Point defects in crystals that contain tin: calculated distance to the site's neighbours and change in volume per atom

For 8 point defects in crystals that contain tin we calculated the distance to the site's neighbours and change in volume per atom with r2SCAN, using the unnamed plane-wave code. The results are collected in the table below.

| crystal | crystal structure | defect | mean distance to neighbours (Å) | change in volume (%) |
|---|---|---|---|---|
| GeSn | Imm2 | In-doped, cell of 30 atoms | 2.64 | -0.110 |
| SnAs | rock salt | 12.5% Sb | 2.96 | 2.779 |
| ZnSnSb2 | I-42d | S-doped, cell of 32 atoms | 2.58 | -1.025 |
| SnPb4Te2Se3 | Cm | Bi-doped, cell of 30 atoms | 3.21 | -0.258 |
| La3Co4Sn13 | Pm-3n | Al-doped, cell of 40 atoms | 3.21 | -0.620 |
| Ba3SnO | Pm-3m | P-doped, cell of 35 atoms | 3.82 | -1.488 |
| Cu4SnP10 | R3m | O-doped, cell of 30 atoms | 2.38 | -2.013 |
| SiGe3Sn2 | P3m1 | 12.5% In | 2.60 | -0.297 |

In this table, change in volume per atom and distance to the site's neighbours show no clear relation to each other. Of the crystals listed, P-doped Ba3SnO has the largest distance to the site's neighbours (3.82 Å) and O-doped Cu4SnP10 has the smallest distance to the site's neighbours (2.38 Å).